### Results for crystals that contain nickel: volume per atom, net spin moment per atom and formation energy

The calculations used PBE+U as implemented in VASP. They were carried out for 11 crystals that contain nickel. The table gives the resulting volume per atom, net spin moment per atom and formation energy. The column of mean atomic mass was not calculated. It is derived from each formula.

```
crystal             volume per atom (Å³)  mean atomic mass (u)  net moment per atom (μB)  formation energy (eV/atom)
Rb3CrNiO4 (Cmcm)                   19.78                  47.9                      0.33                       −1.49
Gd2Ni5Si4 (C2/m)                   15.13                  65.5                      1.33                       −0.73
BaLiNiF6 (P-31c)                   14.98                  35.2                      0.33                       −3.01
KNa5NiO4 (Cc)                      14.53                  25.2                      0.18                       −1.34
NiPbBiO5 (C2/m)                    14.11                  69.4                      0.23                       −1.16
Ba2VNi2F12 (P-1)                   14.01                  39.5                      0.18                       −3.23
Sr2FeNiO5 (Fmm2)                   13.98                  41.1                      0.00                       −2.16
Ni5Ag2Ge4O14 (P-1)                 13.04                  40.9                      0.08                       −1.48
Cd4Ni2O7 (Cmce)                    12.43                  52.2                      0.15                       −1.09
NiWO4 (P2/c)                       11.21                  51.1                      0.00                       −1.93
LiNiPtO4 (Pmc2_1)                  10.47                  46.4                      0.15                       −1.34
```

The mean net spin moment per atom is 0.14 μB for the 8 crystals that contain oxygen. For the rest it is 0.61 μB. Crystals with a larger net spin moment per atom mostly have a larger volume per atom as well. LiNiPtO4 does not fit this pattern when set beside Sr2FeNiO5. Its net spin moment per atom is larger, 0.15 μB against 0.00 μB. Its volume per atom is smaller, 10.47 Å³ against 13.98 Å³.